The following values of density and mean nearest-neighbour distance were obtained by calculation for 11 crystals that contain tin. All calculations used PBE as implemented in SIESTA 5.4.2. PBE usually gives volumes slightly larger than measured, and so densities slightly too low.

```
crystal     structure  density (g/cm³)  mean nearest-neighbour distance (Å)
Si4Ge4SnC3         Cm             4.45                                2.046
Ba2NbSnO6        Pmm2             6.38                                2.213
V2GeSn           P3m1             6.15                                2.556
Ag2AuSn          P3m1            11.04                                2.939
Cu2AgSn         F-43m             8.97                                2.770
ZrSnC2          P-4m2             5.76                                2.211
Ag2SnPbI6        P4/m             4.96                                3.183
HfSnO4           Pnc2             7.97                                2.058
BaHfTiSnO6      F-43m             7.05                                2.180
Ca2ZrSnO6       Fm-3m             4.60                                2.226
BaSn5          P6/mmm             6.07                                3.367
```

Of all entries, Ag2AuSn has the highest density (11.04 g/cm³) and Si4Ge4SnC3 the lowest (4.45 g/cm³). No clear connection between the mean nearest-neighbour distance and the density is apparent in these data. Although Si4Ge4SnC3 and HfSnO4 are close in mean nearest-neighbour distance, at 2.046 Å and 2.058 Å, their density is 4.45 g/cm³ and 7.97 g/cm³ respectively. Of the crystals listed, 3 contain silver. Their mean density is 8.32 g/cm³, while that of the others is 6.05 g/cm³.